For 9 films with (11-20) faces that contain germanium I computed the electron affinity, minimum direct gap and ionisation energy with LDA in VASP. The table gives the results. Before these calculations, the structures were relaxed with PBE.

| crystal | crystal structure | film | electron affinity (eV) | minimum direct gap (eV) | ionisation energy (eV) |
|---|---|---|---|---|---|
| Si2GeSn(11-20) | P3m1 | 4.1 Å, H-capped | 3.0 | 2.9 | 5.60 |
| SiGe(11-20) | P3m1 | 6.0 Å, H-capped | 3.4 | 1.4 | 4.86 |
| Si2Ge(11-20) | P3m1 | 5.9 Å, H-capped | 3.5 | 1.4 | 4.92 |
| Ge(11-20) | R-3 | 7.5 Å, H-capped | 3.9 | 1.1 | 4.80 |
| SiGe2Sn(11-20) | R3m | 8.4 Å, H-capped | 3.9 | 1.1 | 4.70 |
| GeTe(11-20) | R3m | 16.9 Å | 4.4 | 0.7 | 5.02 |
| Ge3Sn(11-20) | R3m | 8.5 Å, H-capped | 4.1 | 0.6 | 4.63 |
| GeSn3(11-20) | P3m1 | 9.1 Å, H-capped | 4.3 | 0.6 | 4.85 |
| Ge2Sn(11-20) | P-3m1 | 8.6 Å, H-capped | 4.1 | 0.5 | 4.62 |

Of all entries, Si2GeSn(11-20) shows the highest ionisation energy, at 5.60 eV, while the lowest ionisation energy belongs to Ge2Sn(11-20), at 4.62 eV. The minimum direct gap and the ionisation energy tend to go together: a larger minimum direct gap mostly comes with a higher ionisation energy.

This does not hold for SiGe(11-20) and GeTe(11-20). With 1.4 eV against 0.7 eV, SiGe(11-20) has the larger minimum direct gap, yet its ionisation energy is lower: 4.86 eV against 5.02 eV. I also see the tendency broken for SiGe2Sn(11-20) against GeSn3(11-20). With 1.1 eV, SiGe2Sn(11-20) has a larger minimum direct gap than GeSn3(11-20) (0.6 eV), while its ionisation energy (4.70 eV) is lower than that of GeSn3(11-20) (4.85 eV).